Computed defect formation energy and outward shift of the neighbours for a set of antimony vacancies in crystals that contain antimony

The table lists the defect formation energy and outward shift of the neighbours of 17 antimony vacancies in crystals that contain antimony. We calculate all values with PET-MAD-S 1.6 in UPET.

| crystal | crystal structure | defect | defect formation energy (eV) | mean outward shift of neighbours (Å) |
|---|---|---|---|---|
| GaAlSb2 | Pm | Sb vacancy (site 3 of 6), cell of 23 atoms | 3.8 | -0.2 |
| AlGa3Sb4 | Cm | Sb vacancy (site 1 of 6), cell of 31 atoms | 3.4 | -0.3 |
| AlGa2Sb3 | Pm | Sb vacancy (site 4 of 6), cell of 23 atoms | 3.4 | -0.2 |
| AlGa4Sb4P | Cm | Sb vacancy (site 3 of 4), cell of 29 atoms | 3.2 | -0.1 |
| Mg4AlSb | R-3m | Sb vacancy, cell of 23 atoms | 3.0 | -0.2 |
| SrPtSb | P-6m2 | Sb vacancy, +0.75% biaxial strain in the (0001) plane, cell of 23 atoms | 2.9 | 0.2 |
| SrCu2Sb2 | P4/nmm | Sb vacancy (5-fold site), cell of 29 atoms | 2.8 | -0.3 |
| In3Sb2As | Imm2 | Sb vacancy, +2.25% biaxial strain in the (001) plane, cell of 29 atoms | 2.6 | -0.2 |
| LaPd2Sb2 | P4/nmm | Sb vacancy (5-fold site), cell of 29 atoms | 2.5 | -0.6 |
| Ga5InSb4As2 | Cm | Sb vacancy (site 3 of 4), cell of 23 atoms | 2.5 | -0.1 |
| LaAgSb2 | P4/nmm | Sb vacancy (4-fold site), cell of 31 atoms | 2.2 | -0.2 |
| GaIn3Sb3P | Pmm2 | Sb vacancy (site 2 of 3), cell of 31 atoms | 2.1 | -0.2 |
| GaInSb2 | R3m | Sb vacancy (next to 1 Ga and 3 In), cell of 27 atoms | 2.0 | -0.3 |
| GaInSbAs | Pm | Sb vacancy (next to 1 Ga and 3 In), cell of 31 atoms | 1.6 | -0.3 |
| InB4Sb4P | I-4 | Sb vacancy, cell of 29 atoms | 1.3 | 0.0 |
| Sb2TeSe2 | – | Sb vacancy (next to 6 Se), sheet, cell of 34 atoms | 1.0 | 0.1 |
| LiSb | P4/mmm | Sb vacancy, cell of 31 atoms | -0.4 | 0.0 |

The highest defect formation energy belongs to the Sb vacancy in GaAlSb2 (3.8 eV) and the lowest defect formation energy to the Sb vacancy in LiSb (-0.4 eV). The entries do not reveal a consistent dependence of the outward shift of the neighbours on the defect formation energy. We split the table into the 5 crystals that contain aluminium and the others. Their mean defect formation energy is 3.4 eV and 1.9 eV, respectively.

We consider only neutral defects, and their energies use the pure elements as reference for added or removed atoms.